**Crystals of space group P-4m2: minimum direct gaps**

The minimum direct gaps given here for 14 crystals of space group P-4m2 are computed values. They come from mBJ calculations carried out with VASP 6.6.1. All calculations start from structures that r2SCAN had already relaxed. The column for mean atomic mass needs no calculation. The formula of each crystal determines it. Calculations of this kind do not show whether all of these crystals can be made. Some of them exist only on paper.

```json
[
  {"crystal": "Cd2TeSe", "mean atomic mass (u)": 107.8, "minimum direct gap (eV)": 1.6},
  {"crystal": "AlGaIn2As4", "mean atomic mass (u)": 78.3, "minimum direct gap (eV)": 1.2},
  {"crystal": "LuNbO4", "mean atomic mass (u)": 55.3, "minimum direct gap (eV)": 2.6},
  {"crystal": "Al3CuAs2Te2", "mean atomic mass (u)": 68.7, "minimum direct gap (eV)": 1.3},
  {"crystal": "Al2SbAs", "mean atomic mass (u)": 62.7, "minimum direct gap (eV)": 1.4},
  {"crystal": "GaAlAs2", "mean atomic mass (u)": 61.6, "minimum direct gap (eV)": 2.0},
  {"crystal": "TaAsO4", "mean atomic mass (u)": 53.3, "minimum direct gap (eV)": 2.1},
  {"crystal": "InCuSe2", "mean atomic mass (u)": 84.1, "minimum direct gap (eV)": 0.3},
  {"crystal": "AlGaIn2Sb4", "mean atomic mass (u)": 101.7, "minimum direct gap (eV)": 0.7},
  {"crystal": "Ga2SbAs", "mean atomic mass (u)": 84.0, "minimum direct gap (eV)": 0.7},
  {"crystal": "YNbO4", "mean atomic mass (u)": 41.0, "minimum direct gap (eV)": 2.9},
  {"crystal": "LaTaO4", "mean atomic mass (u)": 64.0, "minimum direct gap (eV)": 3.9},
  {"crystal": "MgZnSe2", "mean atomic mass (u)": 61.9, "minimum direct gap (eV)": 3.2},
  {"crystal": "LaNbO4", "mean atomic mass (u)": 49.3, "minimum direct gap (eV)": 2.9}
]
```

Of all crystals listed, LaTaO4 has the largest minimum direct gap (3.9 eV). InCuSe2 has the smallest minimum direct gap (0.3 eV). Minimum direct gap and mean atomic mass tend to move in opposite directions. Where the minimum direct gap is larger, the mean atomic mass is usually lower. An example against the trend is LaTaO4. Its minimum direct gap of 3.9 eV exceeds the 2.1 eV of TaAsO4. Its mean atomic mass of 64.0 u is nonetheless higher than that of TaAsO4, which is 53.3 u. The mean minimum direct gap is 0.7 eV for the 3 crystals that contain indium. It is 2.2 eV for all other crystals listed.